For 8 crystals of space group P4/mmm that contain oxygen, the band gap, density and mean nearest-neighbour distance were calculated with LAK in VASP and are given in the table. The mean atomic mass column is derived from the formula, not from the calculations.

| crystal | band gap (eV) | density (g/cm³) | mean nearest-neighbour distance (Å) | mean atomic mass (u) |
|---|---|---|---|---|
| SrCaZr2O6 | 4.0 | 4.69 | 2.25 | 41 |
| NaLaTi2O6 | 2.6 | 4.90 | 2.10 | 35 |
| CrW3O12 | 0.0 | 6.12 | 1.87 | 50 |
| Ba2ZrSnO6 | 4.0 | 6.51 | 2.26 | 58 |
| Ba2RuSnO6 | 0.0 | 7.00 | 2.22 | 59 |
| Ba2HfTiO6 | 2.3 | 7.09 | 2.20 | 60 |
| SrRu2PbO6 | 0.0 | 7.68 | 2.16 | 59 |
| BaHf2PbO6 | 4.1 | 9.12 | 2.26 | 80 |

The mean nearest-neighbour distance and the band gap tend to rise together across the table. An exception appears when Ba2RuSnO6 is compared with NaLaTi2O6. With a mean nearest-neighbour distance of 2.22 Å against 2.10 Å, Ba2RuSnO6 has the larger mean nearest-neighbour distance, while its band gap (0.0 eV) is smaller than that of NaLaTi2O6 (2.6 eV).

A calculated result does not prove that a crystal can be made. Some of the crystals in this set exist only on paper.